For this exercise we calculated the volume per atom, band gap on the k-point mesh and maximum atomic spin moment of 20 crystals that contain oxygen with PBE+U, using VASP, and collected the results in the table. Zero stands for any gap under 0.1 eV.

```
crystal	structure	volume per atom (Å³)	gap on the k-point mesh (eV)	max. spin moment of an atom (μB)
Ba3NbMnO7	Aea2	15.3	0.00	3.93
Ba2SrMn3O7	Pmmm	14.9	0.00	4.17
Na4VTeO6	P-1	12.3	0.49	2.53
VAlAg2O4	Imma	11.3	0.54	1.93
EuTiB2O6	R-3	11.6	0.69	6.71
Mn9Zn3O16	C2	11.4	1.28	4.56
LiGa3Co2O8	Pmna	9.7	1.46	0.00
Rb2V5O13	I4mm	18.3	1.59	0.98
CoAg2Si2O6	Fdd2	14.1	1.60	2.70
LiVZnO4	P4_122	10.5	2.03	0.00
SrFePO5	C2	14.1	2.30	4.15
CaMgFe4O8	Pmn2_1	11.9	2.44	4.26
CsFeMo2O8	P-3m1	20.0	2.51	4.35
Cs4NiGe2O7	P-1	23.1	2.54	1.75
Ba2NiMoO6	Fm-3m	13.4	2.61	1.80
Li2NiAs2O7	Imma	14.3	2.79	1.78
Fe3Co3B4O12	R3	11.4	2.84	3.73
Mg4Fe6O13	Fmm2	14.1	2.88	4.20
Rb2NiC2O6	Fdd2	16.5	3.11	1.78
Co3PO4F3	R3	15.3	3.15	2.74
```

If we take only the 3 crystals that contain lithium, we find a mean maximum atomic spin moment of 0.59 μB, compared with 3.31 μB for all others. Knowing the band gap on the k-point mesh of a crystal here tells us little about its maximum atomic spin moment.